Computed band gaps for crystals of three elements

For 15 crystals of three elements, the band gaps were computed with WC using GPAW, and the results are given in the table. The crystal structures were relaxed beforehand with PBE. Unlike the other columns, the mean atomic mass is derived from the formula rather than from the calculations.

```
crystal,mean atomic mass (u),band gap (eV)
GaIn3P4 (Cm),67,0.396
Zn2As2O7 (C2/m),36,1.699
TiSiO4 (Pmc2_1),23,3.605
Fe3Se2S (P-6m2),60,0.000
Si3Ge3P8 (Pm),39,0.000
ZnSeO4 (P2/c),35,0.299
Ti2NbN3 (Immm),38,0.000
Al6As5P (P31m),47,1.716
Al5GaN6 (P3m1),24,3.334
GeSn5O6 (Cm),64,0.573
CaZn3Te4 (Amm2),93,1.000
CoNiSi (half-Heusler),49,0.000
MnAlNi (P6_3/mmc),47,0.000
ZrHfO4 (P-4m2),56,4.185
Al5Ni3Cu2 (C2/m),44,0.000
```

A mean band gap of 2.072 eV is found for the 5 crystals that contain oxygen, against 0.645 eV for all others in the table. The mean atomic mass and the band gap of these crystals show no evident connection.